Listed below are the elastic constant C13, elastic constant C11 and minimum direct gap of 6 crystals of three elements, each computed at the r2SCAN level with the unnamed plane-wave code.

```
crystal   structure  C13 (GPa)  C11 (GPa)  minimum direct gap (eV)
ZnHg4S5       I-4m2      56.18       90.2                     0.16
B2PN          P-4m2     110.63      524.0                     0.68
ZrSF2        P4/mmm      14.23      235.3                     1.60
GaInS3          R32      53.96      143.0                     1.11
LiAgO        I4/mmm      42.84      118.7                     2.06
AlGa3Sb4      P-4m2      38.06      105.6                     0.69
```

In most cases, a larger minimum direct gap was accompanied by a lower elastic constant C13. The trend was broken by B2PN and ZnHg4S5: although the minimum direct gap was larger for B2PN (0.68 eV) than for ZnHg4S5 (0.16 eV), the elastic constant C13 of B2PN was higher, at 110.63 GPa against 56.18 GPa. With 2.06 eV, LiAgO showed the largest minimum direct gap of all entries. At the other end, the minimum direct gap of ZnHg4S5 was 0.16 eV. A similar minimum direct gap did not imply a similar elastic constant C13: B2PN (0.68 eV) and AlGa3Sb4 (0.69 eV) had values of elastic constant C13 of 110.63 GPa and 38.06 GPa, respectively.